Using SevenNet and SevenNet-0+D3(BJ), we determined the maximum zone-centre phonon frequency without LO shift, Debye temperature, minimum optical phonon frequency and volume per atom of 17 crystals of four elements. The table summarizes these results.

| crystal | max. phonon at Γ, no LO shift (cm⁻¹) | elastic Debye temperature (K) | min. optical phonon at Γ (cm⁻¹) | volume per atom (Å³) |
|---|---|---|---|---|
| Mg4Si3GeN8 (P1) | 919 | 754.4 | 179.7 | 10.867 |
| SrTaSbO6 (F-43m) | 911 | 554.0 | -87.0 | 13.743 |
| Zn4Si3GeN8 (P1) | 891 | 659.8 | 132.8 | 10.612 |
| TaPbSbO6 (F-43m) | 882 | 382.0 | -82.4 | 13.891 |
| BaSrZr2O6 (Fm-3m) | 824 | 539.8 | -140.0 | 14.865 |
| MgGa4CdO8 (F-43m) | 741 | 466.1 | 119.2 | 11.187 |
| KLaSn2O6 (Amm2) | 741 | 483.2 | 32.3 | 13.575 |
| AlGaSbN3 (Cc) | 735 | 461.7 | 104.5 | 12.923 |
| KLaTi2O6 (Amm2) | 708 | 534.0 | 53.3 | 11.988 |
| Ba2TiPbO6 (Fm-3m) | 681 | 434.6 | 63.2 | 14.337 |
| MgZnGa4O8 (F-43m) | 678 | 522.6 | 117.2 | 10.596 |
| MgSc4ZnO8 (F-43m) | 613 | 576.7 | 116.0 | 11.988 |
| MgCdSn2O6 (R3) | 602 | 422.7 | 114.9 | 12.315 |
| RbKMnF4 (I4mm) | 385 | 298.1 | 76.6 | 17.550 |
| Na3AlSiSe (Ima2) | 380 | 236.3 | 66.2 | 23.994 |
| Mg2HgSeS2 (Imm2) | 327 | 211.9 | 47.4 | 24.554 |
| KNa4AuSb2 (R-3m) | 185 | 129.7 | 29.0 | 27.546 |

- Across the table, the Debye temperature mostly decreased where the volume per atom increased.
- Against this tendency, the volume per atom of BaSrZr2O6 (14.865 Å³) exceeded that of MgCdSn2O6 (12.315 Å³), while the Debye temperature of BaSrZr2O6, at 539.8 K, was higher than that of MgCdSn2O6, at 422.7 K.
- The trend was likewise not followed by SrTaSbO6 relative to MgGa4CdO8. The volume per atom was 13.743 Å³ for SrTaSbO6 and 11.187 Å³ for MgGa4CdO8, while the Debye temperature was 554.0 K for SrTaSbO6 and 466.1 K for MgGa4CdO8, so a larger volume per atom was paired with a Debye temperature that was higher.
- The 3 crystals that contain nitrogen had a mean Debye temperature of 625.3 K, compared with 413.7 K for the others.
- The extremes of the Debye temperature were 754.4 K for Mg4Si3GeN8 and 129.7 K for KNa4AuSb2.

In the phonon table, negative frequencies denoted imaginary modes, which indicated that the structure was not stable in this form.